**Density, shear modulus, Poisson's ratio and longitudinal speed of sound of crystals that contain platinum**

For 18 crystals that contain platinum, the density, shear modulus, Poisson's ratio and longitudinal speed of sound given below were calculated with MACE-MPA-0, using MACE 0.3.16.

| crystal | density (g/cm³) | shear modulus (GPa) | Poisson's ratio | longitudinal speed of sound (km/s) |
|---|---|---|---|---|
| Pt3P2Se2 (I2_13) | 8.338 | 18.09 | 0.3861 | 3.42 |
| Cu2PdPtO4 (P2/m) | 8.924 | 29.21 | 0.3867 | 4.21 |
| Co2PtRuSi8 (P2/m) | 6.166 | 32.81 | 0.4067 | 5.82 |
| Cu3Ag3Pt (Cmcm) | 11.109 | 34.42 | 0.3589 | 3.75 |
| Sr3Pt2O7 (C2/m) | 7.540 | 49.08 | 0.3221 | 4.98 |
| Pt2SiGe (Pmn2_1) | 12.770 | 53.78 | 0.3574 | 4.36 |
| SrPdPt4 (P-6m2) | 14.134 | 58.82 | 0.3249 | 4.01 |
| FeNi2Pt2 (R-3m) | 13.953 | 65.34 | 0.3627 | 4.66 |
| NiCu2Pt (R-3m) | 12.258 | 65.37 | 0.3289 | 4.57 |
| NbAl5Pt2 (I4/mmm) | 8.437 | 66.89 | 0.2948 | 5.22 |
| MnFeNiPt (Cmmm) | 11.551 | 71.92 | 0.2998 | 4.67 |
| MnCoPdPt (Pmm2) | 12.153 | 78.29 | 0.3084 | 4.82 |
| Ni2PdPt (Pmmm) | 13.069 | 80.59 | 0.3213 | 4.84 |
| PtW3 (Pm-3n) | 19.978 | 82.27 | 0.3968 | 4.91 |
| PtW3 (Cu3Au type) | 19.711 | 92.53 | 0.3628 | 4.67 |
| Fe2Ni3Pt3 (P4mm) | 13.700 | 97.03 | 0.3109 | 5.08 |
| TiFeNi3Pt3 (P-4m2) | 13.345 | 98.02 | 0.3073 | 5.14 |
| Co2PdPt (Pmmm) | 12.909 | 98.80 | 0.2861 | 5.05 |

The highest and lowest values of the density are those of PtW3 (Pm-3n) (19.978 g/cm³) and Co2PtRuSi8 (6.166 g/cm³). The table shows a tendency for the shear modulus to rise with the density. SrPdPt4 and MnCoPdPt are one exception. SrPdPt4 has the higher density of the two, 14.134 g/cm³ compared with 12.153 g/cm³, while its shear modulus, 58.82 GPa, is lower than that of MnCoPdPt, 78.29 GPa. Pt3P2Se2 and NbAl5Pt2 differ little in density, 8.338 g/cm³ compared with 8.437 g/cm³, but considerably in shear modulus, 18.09 GPa compared with 66.89 GPa.